Results for crystals that contain calcium: volume per atom, formation energy and density

We consider 14 crystals that contain calcium. Their volume per atom, formation energy and density were computed in MACE at the MACE-MPA-0 level and are listed below.

```
crystal     structure  volume per atom (Å³)  formation energy (eV/atom)  density (g/cm³)
Ca6As2TeC      P4/mmm                31.570                      -0.313             2.79
CaCoAgAs2       I-4m2                19.158                      -0.330             6.18
CaAu5           F-43m                20.288                      -0.413            13.98
CaIrSi3          I4mm                17.544                      -0.637             5.99
CaPd2Ge2       I4/mmm                19.230                      -0.720             6.88
CaLa3As3S       P-6m2                32.921                      -1.411             4.50
Ca2Zn5O7          R3m                13.978                      -1.884             4.40
CaLiNbPbO6      F-43m                14.118                      -2.058             5.21
BaCaSn2O6        P4mm                14.206                      -2.288             5.97
Ca3HfSnO7        I4mm                13.993                      -2.863             5.24
Sr2CaTa3O9     P4/mmm                13.262                      -2.983             7.53
CaZrHfPbO6        R3m                14.721                      -3.010             6.91
SrCaZrTiO6     P4_2/m                12.959                      -3.309             4.65
BaCaHf2O6       I-42m                13.996                      -3.499             7.48
```

- Among these crystals, the formation energy of Ca6As2TeC is highest, namely -0.313 eV/atom. That of BaCaHf2O6 is lowest, namely -3.499 eV/atom.
- Crystals with a larger volume per atom tend to have a higher formation energy as well. The rule is not strict.
- Not every pair follows this. CaZrHfPbO6 has a volume per atom of 14.721 Å³, and Ca2Zn5O7 one of 13.978 Å³. The formation energy of CaZrHfPbO6 is lower, however, at -3.010 eV/atom compared with -1.884 eV/atom.
- The same holds for CaLa3As3S and CaCoAgAs2. The volume per atom of CaLa3As3S is 32.921 Å³, and that of CaCoAgAs2 is 19.158 Å³. Thus CaLa3As3S has the larger volume per atom. Its formation energy of -1.411 eV/atom is nevertheless lower than the -0.330 eV/atom of CaCoAgAs2.
- A similar volume per atom does not imply a similar formation energy. For CaLiNbPbO6 the values are 14.118 Å³ and -2.058 eV/atom. For BaCaHf2O6 they are 13.996 Å³ and -3.499 eV/atom.